### Refractive index and maximum zone-centre phonon frequency without LO shift in crystals that contain potassium, calculated values

The table lists the refractive index and maximum zone-centre phonon frequency without LO shift of 15 crystals that contain potassium, calculated with PBEsol in VASP.

| crystal | structure | long-wavelength refractive index | max. phonon at Γ, no LO shift (cm⁻¹) |
|---|---|---|---|
| KNbO3 | P4mm | 2.41 | 583.8 |
| KScO2 | I4_1/amd | 2.08 | 530.1 |
| KIO3 | R3m | 2.04 | 688.1 |
| CsKSe | half-Heusler | 1.88 | 100.5 |
| KNa2AuO2 | I4mm | 1.84 | 586.8 |
| K2MgH4 | I4/mmm | 1.81 | 1197.3 |
| K2CdSe2O6 | R-3m | 1.80 | 797.8 |
| K2HgO2 | I4/mmm | 1.78 | 615.4 |
| K2TeO3 | P-3 | 1.71 | 745.4 |
| K2BrCl | C2/m | 1.58 | 149.6 |
| CsKCl2 | R-3m | 1.57 | 142.2 |
| KCNO | Pbcm | 1.55 | 2219.9 |
| KNO2 | Cm | 1.45 | 1332.3 |
| K2NaAlF6 | Fm-3m | 1.42 | 582.6 |
| KNaGeF6 | F-43m | 1.38 | 606.2 |

The highest maximum zone-centre phonon frequency without LO shift is found for KCNO and the lowest for CsKSe, with 2219.9 cm⁻¹ and 100.5 cm⁻¹. Sorting the table by refractive index leaves the maximum zone-centre phonon frequency without LO shift without a clear pattern.